The table covers 7 crystals of space group P-4m2 that contain oxygen. Its columns give the effective electron mass and band gap, computed with r2SCAN in VASP 6.6.1. The geometries come from an earlier relaxation with PBEsol. Unlike the other values, the mean atomic mass is simply worked out from the formula.

```json
[
  {"crystal": "Hf4Si2GeSnO16", "mean atomic mass (u)": 51, "electron mass (mₑ)": 0.720, "band gap (eV)": 4.36},
  {"crystal": "Li4Ti2SiGeO10", "mean atomic mass (u)": 21, "electron mass (mₑ)": 2.463, "band gap (eV)": 4.01},
  {"crystal": "Li4Ti2SiSnO10", "mean atomic mass (u)": 24, "electron mass (mₑ)": 2.117, "band gap (eV)": 3.90},
  {"crystal": "Li4Ti2SiPbO10", "mean atomic mass (u)": 29, "electron mass (mₑ)": 1.943, "band gap (eV)": 2.31},
  {"crystal": "CaCdO2", "mean atomic mass (u)": 46, "electron mass (mₑ)": 0.333, "band gap (eV)": 1.77},
  {"crystal": "ZrGeO4", "mean atomic mass (u)": 38, "electron mass (mₑ)": 0.291, "band gap (eV)": 1.56},
  {"crystal": "Zr2HfGeO8", "mean atomic mass (u)": 47, "electron mass (mₑ)": 0.377, "band gap (eV)": 1.54}
]
```

Crystals with a larger band gap tend to have a larger effective electron mass as well. The rule is not strict. Hf4Si2GeSnO16 and Li4Ti2SiSnO10 break the pattern. With 4.36 eV against 3.90 eV, Hf4Si2GeSnO16 has the larger band gap. Its effective electron mass of 0.720 mₑ is smaller than the 2.117 mₑ of Li4Ti2SiSnO10. Hf4Si2GeSnO16 has the largest band gap in the table, at 4.36 eV. Zr2HfGeO8 has the smallest band gap, at 1.54 eV.